Elastic constant C13, maximum zone-centre phonon frequency without LO shift and elastic constant C11 of crystals of space group R3m that contain antimony

The following table brings together 10 crystals of space group R3m that contain antimony, with elastic constant C13, maximum zone-centre phonon frequency without LO shift and elastic constant C11 for each, as calculated with MACE-MPA-0 in the program MACE.

<table>
<tr><th>crystal</th><th>C13 (GPa)</th><th>max. phonon at Γ, no LO shift (cm⁻¹)</th><th>C11 (GPa)</th></tr>
<tr><td>Mn2NiPdSb2</td><td>70.6</td><td>216.49</td><td>145</td></tr>
<tr><td>Mn2CoAgSb2</td><td>65.3</td><td>240.31</td><td>117</td></tr>
<tr><td>InBSb2</td><td>56.8</td><td>459.33</td><td>51</td></tr>
<tr><td>TlCdSbS</td><td>27.8</td><td>206.51</td><td>58</td></tr>
<tr><td>B7Sb3P4</td><td>94.6</td><td>575.34</td><td>201</td></tr>
<tr><td>SrZrNi2Sb2</td><td>37.8</td><td>222.79</td><td>135</td></tr>
<tr><td>Y2Pt2SbAs</td><td>75.9</td><td>177.64</td><td>155</td></tr>
<tr><td>AlGaBiSb</td><td>31.2</td><td>268.41</td><td>83</td></tr>
<tr><td>In3B2Sb4P</td><td>46.7</td><td>522.90</td><td>58</td></tr>
<tr><td>CoNiSi2Sb2</td><td>107.5</td><td>271.77</td><td>151</td></tr>
</table>

Broadly speaking, a higher elastic constant C11 goes hand in hand with a higher elastic constant C13 in this table. AlGaBiSb and InBSb2 go against the tendency: AlGaBiSb has the higher elastic constant C11 of the two (83 GPa against 51 GPa), while its elastic constant C13 is lower (31.2 GPa against 56.8 GPa).